Electron affinity and surface energy of films that contain silicon

For 9 films that contain silicon, electron affinity and surface energy were computed. The method was PBEsol, and the program was GPAW. The table shows the results.

| crystal | crystal structure | film | electron affinity (eV) | surface energy (J/m²) |
|---|---|---|---|---|
| MgSiN2(010) | Pna2_1 | 12.9 Å | 2.497 | 2.1 |
| MgSiO3(001) | C2/c | 9.8 Å | 3.124 | 1.1 |
| TiSiC2(11-20) | R3m | 7.9 Å | 3.626 | 2.1 |
| SiO2(100) | rutile | 14.7 Å | 3.977 | 1.3 |
| ZnSiO3(11-20) | R3m | 7.8 Å | 4.326 | 0.0 |
| ZnSiBiAs(11-20) | R3m | 8.3 Å | 4.431 | 0.6 |
| TaPtSi2(100) | Pmn2_1 | 7.0 Å | 4.608 | 1.9 |
| Mg2SiSnN4(100) | I-4 | 11.8 Å | 5.081 | 2.9 |
| ZnSiAs2(110) | I-42d | 5.9 Å | 5.142 | 0.8 |

The electron affinity is largest for ZnSiAs2(110) (5.142 eV) and smallest for MgSiN2(010) (2.497 eV). The surface energy varies without clear relation to the electron affinity.

Mg2SiSnN4(100) and ZnSiAs2(110) have nearly the same electron affinity, 5.081 eV and 5.142 eV. Their surface energy differs clearly: 2.9 J/m² against 0.8 J/m². The crystals that contain zinc number 3. Their electron affinity is 4.633 eV on average, against 3.819 eV for the others.